Below are the density of states near the Fermi level, net spin moment per atom and work function of 14 films that contain iron. All values come from PBEsol calculations run in SIESTA 5.4.2. We took structures that had already been relaxed with PBE.

<table>
<tr><th>crystal</th><th>crystal structure</th><th>film</th><th>DOS within 0.2 eV of the Fermi level (states/eV per atom)</th><th>net moment per atom (μB)</th><th>work function (eV)</th></tr>
<tr><td>FeSb(11-20)</td><td>NiAs type</td><td>8.0 Å</td><td>1.4</td><td>1.002</td><td>4.3</td></tr>
<tr><td>Fe3Ni2(0001)</td><td>–</td><td>8 Å, Fe at the surface</td><td>1.4</td><td>2.009</td><td>3.4</td></tr>
<tr><td>Fe2Ru(100)</td><td>Fmmm</td><td>7.2 Å</td><td>1.4</td><td>1.859</td><td>3.7</td></tr>
<tr><td>MnGaFePt(110)</td><td>F-43m</td><td>4.2 Å</td><td>1.3</td><td>1.708</td><td>4.3</td></tr>
<tr><td>Fe3Re(0001)</td><td>P6_3/mmc</td><td>8.1 Å</td><td>1.2</td><td>0.502</td><td>5.0</td></tr>
<tr><td>FeNi(110)</td><td>P4/mmm</td><td>7.1 Å</td><td>1.1</td><td>1.737</td><td>4.4</td></tr>
<tr><td>Fe2CuAuBi2(001)</td><td>P-4m2</td><td>22.7 Å</td><td>1.0</td><td>0.904</td><td>3.8</td></tr>
<tr><td>Fe2N(001)</td><td>Pbcn</td><td>9.5 Å</td><td>1.0</td><td>1.171</td><td>3.5</td></tr>
<tr><td>MnFeCo2(010)</td><td>Immm</td><td>4.1 Å</td><td>0.9</td><td>2.443</td><td>4.6</td></tr>
<tr><td>FeCo(010)</td><td>P2_1/m</td><td>12.0 Å</td><td>0.9</td><td>2.247</td><td>4.7</td></tr>
<tr><td>Fe2CoNiB2(110)</td><td>Fmm2</td><td>3.6 Å</td><td>0.9</td><td>0.995</td><td>4.2</td></tr>
<tr><td>FeGe(001)</td><td>P2_13</td><td>7.0 Å</td><td>0.8</td><td>0.927</td><td>4.4</td></tr>
<tr><td>KFe2As2(101)</td><td>I4/mmm</td><td>7.2 Å</td><td>0.8</td><td>0.677</td><td>3.7</td></tr>
<tr><td>Fe3Co2Ni(110)</td><td>P4/mmm</td><td>8.1 Å</td><td>0.7</td><td>2.107</td><td>4.7</td></tr>
</table>

Of all the crystals listed, MnFeCo2(010) has the largest net spin moment per atom at 2.443 μB, while Fe3Re(0001) has the smallest at 0.502 μB. Comparing the net spin moment per atom with the work function across the table shows no clear pattern. Among the 4 crystals that contain cobalt, the mean net spin moment per atom comes to 1.948 μB. The other crystals reach a mean of 1.250 μB.